**Table of calculated volume per atom and band gap: crystals that contain selenium**

Below are 6 crystals that contain selenium, each with its volume per atom and band gap as calculated with TPSSh in VASP.

```
crystal             volume per atom (Å³)  band gap (eV)
CaMgInAgSe4 (I-4)                   29.7            2.1
Mg2InAgSe4 (I-42m)                  27.5            2.0
AlCd2AgSe4 (I-42m)                  27.1            1.6
ZnHgSe2 (Cm)                        26.3            0.7
ZnCu2GeTe2Se2 (P1)                  24.4            0.7
ZnCu2GeSe4 (I-4)                    21.9            0.8
```

The volume per atom ranges from 21.9 Å³ for ZnCu2GeSe4 to 29.7 Å³ for CaMgInAgSe4. In general, the band gap rises with the volume per atom, although not in every case. ZnHgSe2 departs from this tendency: its volume per atom is larger than that of ZnCu2GeSe4 (26.3 Å³ against 21.9 Å³), yet its band gap is smaller (0.7 eV against 0.8 eV). The 3 crystals that contain zinc have a mean volume per atom of 24.2 Å³, the others a mean of 28.1 Å³.

These results do not establish that every crystal listed can be synthesised. Some are known only as calculated structures.